So we have 8 crystals of space group P3m1. For each, the table shows the minimum optical phonon frequency, isotopically pure lattice thermal conductivity at 300 K and lattice parameter a, calculated with r2SCAN. The code was the unnamed code.

| crystal | min. optical phonon at Γ (cm⁻¹) | lattice thermal conductivity at 300 K, single isotopes (W/(m K)) | a (Å) |
|---|---|---|---|
| GaIn3N4 | 65.8 | 57.60 | 3.455 |
| GaIn5N6 | 49.0 | 50.89 | 3.487 |
| SiGe2Sn3 | 44.4 | 40.88 | 4.307 |
| GaIn5P6 | 36.3 | 40.61 | 4.114 |
| GaIn3P4 | 47.1 | 38.92 | 4.087 |
| SiGe2Pb3 | 29.5 | 19.84 | 4.456 |
| GaIn5As6 | 29.3 | 16.39 | 4.259 |
| GaIn3As4 | 37.7 | 16.16 | 4.232 |

Put the minimum optical phonon frequency next to the isotopically pure lattice thermal conductivity at 300 K. Mostly, when one goes up, so does the other. But look at GaIn3As4 and SiGe2Pb3. GaIn3As4 has the higher minimum optical phonon frequency, 37.7 cm⁻¹ against 29.5 cm⁻¹. Yet its isotopically pure lattice thermal conductivity at 300 K is lower: 16.16 W/(m K) against 19.84 W/(m K). For the isotopically pure lattice thermal conductivity at 300 K, the two ends are GaIn3N4 at 57.60 W/(m K) and GaIn3As4 at 16.16 W/(m K).